Table of substitution energy, density of states near the Fermi level and distance to the site's neighbours for a set of manganese-doped crystals

Here are 6 manganese-doped crystals with their substitution energy, density of states near the Fermi level and distance to the site's neighbours. Every value was computed with r2SCAN, and the runs were done in the unnamed plane-wave code.

```
crystal,crystal structure,defect,substitution energy (eV),DOS within 0.4 eV of the Fermi level (states/eV per atom),mean distance to neighbours (Å)
Al4Ni3Rh,P4/mmm,"Mn-doped, cell of 32 atoms",1.2,0.46,2.4612
PdSe2,Pa-3,"Mn-doped, cell of 24 atoms",0.2,0.57,2.4147
Ta5W4Mo,P4/mmm,"Mn-doped, cell of 40 atoms",1.2,0.67,2.7308
FeCoNi2B4,Pm,"Mn-doped, cell of 32 atoms",-0.2,0.40,2.0893
FeNi3,Cu3Au type,"Mn-doped, cell of 32 atoms",0.2,0.62,2.5259
Pt2WMo,Pmm2,"Mn-doped, cell of 32 atoms",-0.2,0.57,2.7858
```

The distance to the site's neighbours spans from 2.0893 Å for Mn-doped FeCoNi2B4 up to 2.7858 Å for Mn-doped Pt2WMo. There is a general tendency for a higher density of states near the Fermi level to come with a larger distance to the site's neighbours, with some exceptions.

Not every crystal fits, though. Mn-doped Pt2WMo has a distance to the site's neighbours of 2.7858 Å against 2.5259 Å for Mn-doped FeNi3, but its density of states near the Fermi level, at 0.57 states/eV per atom, is lower than the 0.62 states/eV per atom of Mn-doped FeNi3. The 3 crystals that contain nickel have a mean distance to the site's neighbours of 2.3588 Å, compared with 2.6438 Å for the rest. Defect energies are for neutral defects, with atoms exchanged with the pure elements.